Calculated estimated Vickers hardness, maximum zone-centre phonon frequency without LO shift and Debye temperature: crystals that contain carbon

Each row is one of 6 crystals that contain carbon, with its estimated Vickers hardness, maximum zone-centre phonon frequency without LO shift and Debye temperature as calculated with PBEsol in GPAW 26.7.0.

| crystal | estimated Vickers hardness (GPa) | max. phonon at Γ, no LO shift (cm⁻¹) | elastic Debye temperature (K) |
|---|---|---|---|
| Ge7C (P3m1) | 7.17 | 614 | 361.54 |
| SnC (wurtzite) | 13.69 | 641 | 477.59 |
| Si2GeC (I-42d) | 14.30 | 702 | 657.45 |
| Si3GeC2 (Cc) | 17.47 | 764 | 768.31 |
| Si3C5 (P-43m) | 32.86 | 889 | 1276.47 |
| SiC (P6_3mc) | 27.90 | 908 | 1140.94 |

Sort the crystals by estimated Vickers hardness and by Debye temperature, and you get exactly the same order, with no exceptions. Of all the crystals here, Si3C5 gives the highest Debye temperature, 1276.47 K, and Ge7C the lowest Debye temperature, 361.54 K.